# A table of elastic constant C33 and elastic constant C11 for crystals of space group P4/nmm

Below are 13 crystals of space group P4/nmm with their elastic constant C33 and elastic constant C11, each calculated with MACE-MPA-0 using MACE.

| crystal | C33 (GPa) | C11 (GPa) |
|---|---|---|
| CuSnO2 | 45.2 | 136 |
| ZrSiSe | 106.5 | 247 |
| LaCuPS | 134.2 | 128 |
| YScSb | 142.1 | 108 |
| SmAuSi | 148.1 | 130 |
| HfNiGe | 223.8 | 220 |
| WO3 | 235.6 | 330 |
| PdRuGe | 235.7 | 159 |
| ZrSiS | 254.2 | 287 |
| FeRu | 286.6 | 382 |
| Ta2Ni3 | 325.8 | 226 |
| ZrSiO | 429.3 | 333 |
| WMoSi4 | 566.6 | 518 |

On the whole, a higher elastic constant C11 goes with a higher elastic constant C33, but not in every case. One exception is CuSnO2, with an elastic constant C11 of 136 GPa and an elastic constant C33 of 45.2 GPa, compared with YScSb, with an elastic constant C11 of 108 GPa and an elastic constant C33 of 142.1 GPa. Its elastic constant C11 is higher, but its elastic constant C33 is lower.